Substitution energy and change in volume per atom for a set of aluminium-doped crystals that contain germanium

The table lists the substitution energy and change in volume per atom of 9 aluminium-doped crystals that contain germanium, calculated with PET-OMat-S in UPET 0.3.1.

| crystal | crystal structure | defect | substitution energy (eV) | change in volume (%) |
|---|---|---|---|---|
| Pt2Ge | P-62m | Al-doped, cell of 27 atoms | -1.374 | -0.4 |
| GeC | zinc blende | Al-doped, cell of 32 atoms | -0.202 | 0.3 |
| SiGe7 | Amm2 | Al-doped, cell of 32 atoms | 0.199 | 0.1 |
| SiGe | Cm | Al-doped, cell of 30 atoms | 0.256 | 0.8 |
| SiGe9 | I-4m2 | Al-doped, cell of 30 atoms | 0.265 | 0.1 |
| Si7Ge4Sn | Cm | Al-doped, cell of 36 atoms | 0.397 | 0.5 |
| Sr2Ni2SiGe | Pmm2 | Al-doped, cell of 24 atoms | 0.827 | 0.5 |
| Hf3Ge2 | P4/mbm | Al-doped, cell of 30 atoms | 0.968 | 0.4 |
| Ni3PtSi2Ge2 | Amm2 | Al-doped, cell of 32 atoms | 1.344 | 2.1 |

Crystals with a larger change in volume per atom tend to have a higher substitution energy as well, though not without exception. Not every pair follows the tendency. Al-doped SiGe has the larger change in volume per atom (0.8 %, compared with 0.4 % for Al-doped Hf3Ge2), yet its substitution energy is lower (0.256 eV, compared with 0.968 eV). Averaged over the 6 crystals that contain silicon, the substitution energy comes to 0.548 eV, compared with -0.203 eV for the rest.